# Sheets that contain sulfur: band gap, mean nearest-neighbour distance and energy above the bulk

This entry gives band gap, mean nearest-neighbour distance and energy above the bulk for 12 sheets that contain sulfur. The values come from r2SCAN+rVV10 calculations in VASP.

| crystal | form | band gap (eV) | mean nearest-neighbour distance (Å) | energy above the bulk (J/m²) |
|---|---|---|---|---|
| SnPS3 | 2 layers | 1.81 | 2.20 | 0.25 |
| GaInS2 | 3 layers | 1.85 | 2.43 | 0.26 |
| CrPS4 | single layer | 1.43 | 2.10 | 0.28 |
| SnSeS | 2 layers | 1.11 | 2.63 | 0.28 |
| GeSn2Se3S3 | 2 layers | 0.69 | 2.54 | 0.29 |
| HfSeS | 3 layers | 1.04 | 2.58 | 0.31 |
| ZrHfTe2S2 | 3 layers | 0.00 | 2.65 | 0.32 |
| Hf2TiS6 | 2 layers | 0.99 | 2.46 | 0.32 |
| MoSnSe2S2 | 2 layers | 0.00 | 2.49 | 0.37 |
| WSeS | single layer | 1.84 | 2.45 | 0.38 |
| TaWS4 | 2 layers | 0.00 | 2.43 | 0.40 |
| TaS2 | 2 layers | 0.00 | 2.47 | 0.40 |

Band gap and energy above the bulk tend to move in opposite directions. Where the band gap is larger, the energy above the bulk is mostly lower. An example that breaks the trend is WSeS, whose band gap of 1.84 eV is larger than the 0.69 eV of GeSn2Se3S3, but whose energy above the bulk of 0.38 J/m² is higher than the 0.29 J/m² of GeSn2Se3S3. SnPS3 and WSeS have nearly the same band gap, 1.81 eV and 1.84 eV. Their energy above the bulk differs clearly: 0.25 J/m² for SnPS3, 0.38 J/m² for WSeS.